For 15 indium-doped crystals, the substitution energy, distance to the site's neighbours and change in volume per atom were calculated with PBE, using VASP 6.6.1, and are listed in the table.

| crystal | crystal structure | defect | substitution energy (eV) | mean distance to neighbours (Å) | change in volume (%) |
|---|---|---|---|---|---|
| Al2GaN3 | Pm | In-doped, cell of 24 atoms | 1.7 | 2.111 | 2.83 |
| MgZnO2 | P3m1 | In-doped, cell of 32 atoms | 3.5 | 2.127 | 2.75 |
| WSi2 | P6_222 | In-doped, cell of 27 atoms | 2.0 | 2.731 | 2.62 |
| ZnAg2 | I4/mmm | In-doped, cell of 27 atoms | 0.2 | 2.910 | 2.01 |
| AlFe3 | Fm-3m | In-doped, cell of 32 atoms | 1.8 | 2.580 | 2.00 |
| HfNbO4 | P-4m2 | In-doped, cell of 24 atoms | 4.3 | 2.226 | 1.79 |
| SnO2 | P4_2/mnm | In-doped, cell of 24 atoms | 2.1 | 2.167 | 1.60 |
| MgAl | R-3m | In-doped, cell of 32 atoms | -0.1 | 3.109 | 1.54 |
| MgCd3 | P6_3/mmc | In-doped, cell of 24 atoms | 0.2 | 3.174 | 1.07 |
| ZnCdSeS | P3m1 | In-doped, cell of 32 atoms | 0.8 | 2.619 | 1.04 |
| NiAg | R-3m | In-doped, cell of 32 atoms | -0.7 | 2.741 | 0.52 |
| Au | hcp | In-doped, cell of 36 atoms | -0.4 | 2.957 | 0.52 |
| Cd3Se2S | P-3m1 | In-doped, cell of 24 atoms | -0.3 | 2.844 | 0.47 |
| HfNiSn | half-Heusler | In-doped, cell of 24 atoms | 1.1 | 2.672 | 0.34 |
| Ge2SnTeSe2 | P3m1 | In-doped, cell of 24 atoms | 0.1 | 2.938 | -0.85 |

The distance to the site's neighbours ranges from 2.111 Å for In-doped Al2GaN3 to 3.174 Å for In-doped MgCd3. On the whole, the distance to the site's neighbours and the substitution energy move in opposite directions: a larger distance to the site's neighbours mostly goes with a lower substitution energy. The trend does not hold for In-doped MgCd3 and In-doped NiAg. Although In-doped MgCd3 has a larger distance to the site's neighbours (3.174 Å versus 2.741 Å), its substitution energy is higher, at 0.2 eV compared with -0.7 eV. The mean distance to the site's neighbours is 2.173 Å among the 3 crystals that contain oxygen and 2.782 Å among those that do not. The defects here carry no charge, and the energies assume exchange of atoms with the pure elements.